Surface energy and mean nearest-neighbour distance of films with (11-20) faces

Listed here are 7 films with (11-20) faces together with their surface energy and mean nearest-neighbour distance, each value having been calculated at the SevenNet-0+D3(BJ) level in SevenNet.

| crystal | crystal structure | film | surface energy (J/m²) | mean nearest-neighbour distance (Å) |
|---|---|---|---|---|
| AlGaO3(11-20) | R3c | 7.3 Å | 1.82 | 1.85 |
| MgSiN2(11-20) | P3m1 | 6.2 Å | 1.42 | 1.77 |
| LiTaO3(11-20) | R3c | 5.1 Å | 1.32 | 1.88 |
| Ga2CuAgO4(11-20) | P-6m2 | 7.5 Å | 1.19 | 1.92 |
| InCuO2(11-20) | P6_3/mmc | 6.6 Å | 0.99 | 1.90 |
| ZnCdSe2(11-20) | P3m1 | 8.3 Å | 0.43 | 2.48 |
| BaNiF6(11-20) | R-3m | 3.7 Å | 0.36 | 1.93 |

Among the crystals in the table, AlGaO3(11-20) has the highest surface energy, at 1.82 J/m², while BaNiF6(11-20) has the lowest, at 0.36 J/m². As a rule, those crystals whose surface energy is higher have a mean nearest-neighbour distance that is smaller. An exception is AlGaO3(11-20) compared with MgSiN2(11-20). Its surface energy is higher: 1.82 J/m² versus 1.42 J/m². Its mean nearest-neighbour distance is larger: 1.85 Å versus 1.77 Å. For the 4 crystals that contain oxygen, the surface energy averages 1.33 J/m². The other crystals have a mean value of 0.74 J/m².